**A computational survey of mean nearest-neighbour distance and density in crystals that contain tungsten**

I calculated the mean nearest-neighbour distance and density of 11 crystals that contain tungsten with SOGGA in VASP and list the results in the table below. I list the mean atomic mass for reference. It follows from the chemical formula rather than from the calculations.

```
crystal           mean nearest-neighbour distance (Å)  density (g/cm³)  mean atomic mass (u)
Ta3W (Fm-3m)                                     2.81           17.754                181.67
WMo3 (Fm-3m)                                     2.71           12.754                117.92
Pt3Ru3W2 (P-6m2)                                 2.70           18.303                157.02
Nb5Co4W (P4/mmm)                                 2.64           10.333                 88.41
WS3 (ReO3 type)                                  2.31            4.696                 70.00
WS2O (P4/mmm)                                    2.11            5.353                 65.99
BaW2O6 (P-31m)                                   2.05            7.298                 66.78
WO2 (rutile)                                     1.97           10.921                 71.95
WO3 (P6/mmm)                                     1.90            6.406                 57.96
WO3 (ReO3 type)                                  1.90            6.995                 57.96
CuWO4 (P-1)                                      1.85            7.885                 51.90
```

- Crystals with a higher mean atomic mass tend to have a larger mean nearest-neighbour distance as well.
- An exception: WO2 has a higher mean atomic mass than WS2O (71.95 u against 65.99 u), yet its mean nearest-neighbour distance of 1.97 Å is smaller than the 2.11 Å of WS2O.
- I find the largest mean nearest-neighbour distance for Ta3W and the smallest for CuWO4, at 2.81 Å and 1.85 Å respectively.